# Computed density of states near the Fermi level and net spin moment per atom of crystals of four elements

Calculations with PBE+U in GPAW supplied the density of states near the Fermi level and net spin moment per atom shown here for 7 crystals of four elements. Structures used here were relaxed beforehand with PBEsol.

| crystal | structure | DOS within 0.2 eV of the Fermi level (states/eV per atom) | net moment per atom (μB) |
|---|---|---|---|
| ZnCu2PbO4 | P-3m1 | 0.858 | 0.000 |
| MnFeSb2O6 | R3 | 0.321 | 0.100 |
| Rb2KVF6 | Fm-3m | 0.753 | 0.200 |
| Y2Co2S3O3 | P-4m2 | 0.273 | 0.410 |
| CaFePb2O4 | Pmmm | 0.070 | 0.495 |
| NbFePb2O6 | P4/mmm | 0.029 | 0.497 |
| Li2FeCuO4 | I-4m2 | 0.179 | 0.667 |

In general, a larger net spin moment per atom goes with a lower density of states near the Fermi level in this table. Rb2KVF6 and MnFeSb2O6 run against this tendency: Rb2KVF6 has the larger net spin moment per atom of the two (0.200 μB against 0.100 μB), yet its density of states near the Fermi level is higher (0.753 states/eV per atom against 0.321 states/eV per atom).